The table below lists the calculated change in volume per atom and distance to the site's neighbours of 16 point defects in crystals that contain carbon. All values were obtained with PET-MAD-S 1.6 in UPET.

| crystal | crystal structure | defect | change in volume (%) | mean distance to neighbours (Å) |
|---|---|---|---|---|
| Na4CaCS | P-6m2 | Cl-doped, cell of 28 atoms | 1.412 | 3.04 |
| Ti3AlC | Pm-3m | Sn-doped, cell of 35 atoms | 0.640 | 3.00 |
| Ti6Ga2C | P4/mmm | Nb-doped, cell of 36 atoms | 0.238 | 2.86 |
| Hf2SnC | P6_3/mmc | 6.25% Y | 1.704 | 2.46 |
| Ge7C | P3m1 | 14.3% Ga | -0.580 | 2.43 |
| HfTiCN | R3m | S-doped, cell of 28 atoms | 3.123 | 2.42 |
| TiTaC2 | R-3m | P-doped, cell of 28 atoms | 3.318 | 2.39 |
| ZrTaC2 | R-3m | Hf-doped, cell of 28 atoms | 0.755 | 2.30 |
| TaNbVC3 | P3m1 | Hf-doped, cell of 24 atoms | 2.687 | 2.23 |
| TaNb2C3 | P-3m1 | W-doped, cell of 24 atoms | -0.829 | 2.21 |
| Ta3NbC4 | Pm-3m | W-doped, cell of 32 atoms | -0.521 | 2.20 |
| SiSnC2 | P-4m2 | 6.25% N | -0.689 | 2.06 |
| VAlC2 | P3m1 | Mo-doped, cell of 32 atoms | 0.732 | 2.05 |
| Si4GeC5 | P3m1 | Al-doped, cell of 40 atoms | 0.889 | 1.97 |
| TiAl3C3 | P6_3/mmc | N-doped, cell of 42 atoms | -0.419 | 1.92 |
| C | diamond | As-doped, cell of 54 atoms | 3.763 | 1.76 |

Knowing the distance to the site's neighbours of one of these crystals says little about its change in volume per atom.